**Films with (111) faces: density of states near the Fermi level and work function**

This table covers 6 films with (111) faces. Its columns give the density of states near the Fermi level and work function. The numbers come from LDA calculations run in VASP. Keep in mind how the structures were prepared. They were relaxed earlier with r2SCAN.

| crystal | crystal structure | film | DOS within 0.2 eV of the Fermi level (states/eV per atom) | work function (eV) |
|---|---|---|---|---|
| Pt3O4(111) | Pm-3n | 6.4 Å | 0.86 | 5.9 |
| Cu3Pt(111) | Cu3Au type | 10.6 Å | 0.40 | 5.4 |
| IrSi2(111) | fluorite | 6.6 Å | 0.51 | 5.2 |
| Cu3Ag(111) | Cu3Au type | 8.6 Å | 0.26 | 5.1 |
| Ga2Au(111) | antifluorite | 7.0 Å | 0.43 | 4.4 |
| V(111) | bcc | 16.2 Å | 1.68 | 4.1 |

Does the work function depend on the density of states near the Fermi level here? The table gives no clear sign of it. The density of states near the Fermi level is highest for V(111). Its value is 1.68 states/eV per atom. The density of states near the Fermi level is lowest for Cu3Ag(111). Its value is 0.26 states/eV per atom.